Computed band gaps of crystals with the wurtzite structure

Below you find the band gaps for 10 crystals with the wurtzite structure. The numbers are calculated values. We used HSE06 in VASP 6.6.1. We did not relax the structures with the same method. That step was done with PBE. The mean atomic mass is listed for comparison. It is worked out from the formula alone.

| crystal | mean atomic mass (u) | band gap (eV) |
|---|---|---|
| BN | 12 | 6.58 |
| MgS | 28 | 4.45 |
| GaN | 42 | 2.98 |
| BeTe | 68 | 2.94 |
| AlP | 29 | 2.69 |
| CuI | 95 | 2.60 |
| BSb | 66 | 1.41 |
| HgO | 108 | 0.00 |
| InBi | 162 | 0.00 |
| HgTe | 164 | 0.00 |

Crystals with a larger band gap tend to have a lower mean atomic mass. GaN and AlP break the pattern. GaN has the larger band gap, at 2.98 eV against 2.69 eV. Its mean atomic mass, 42 u, is higher than the 29 u of AlP.